For 10 crystals of space group Immm, we calculated Fermi velocity and density of states near the Fermi level with LAK in VASP. The results are in the table. The relaxed structures come from r2SCAN. The mean atomic mass was not computed. It is taken from each formula.

| crystal | mean Fermi velocity (×10⁵ m/s) | mean atomic mass (u) | DOS within 0.2 eV of the Fermi level (states/eV per atom) |
|---|---|---|---|
| AlRu3 | 3.270 | 83 | 0.889 |
| Nb3Al | 3.552 | 76 | 0.869 |
| AlMo3 | 4.028 | 79 | 0.686 |
| TiPd2 | 4.211 | 87 | 0.453 |
| Pd2Mo | 4.893 | 103 | 0.641 |
| VPt2 | 5.049 | 147 | 0.630 |
| TaPd2 | 5.400 | 131 | 0.547 |
| NbPd2 | 5.828 | 102 | 0.575 |
| Ta2AlGe | 6.267 | 115 | 0.389 |
| Ta2SiGe | 7.435 | 116 | 0.413 |

The Fermi velocity is highest for Ta2SiGe, with 7.435 ×10⁵ m/s, and lowest for AlRu3, with 3.270 ×10⁵ m/s. A higher density of states near the Fermi level tends to go with a lower Fermi velocity.

VPt2 and TiPd2 break the trend. With 0.630 states/eV per atom, the density of states near the Fermi level of VPt2 is higher than the 0.453 states/eV per atom of TiPd2. The Fermi velocity of VPt2 is higher, though: 5.049 ×10⁵ m/s against 4.211 ×10⁵ m/s. For the 3 crystals that contain tantalum, the Fermi velocity averages 6.367 ×10⁵ m/s. The remaining crystals average 4.404 ×10⁵ m/s.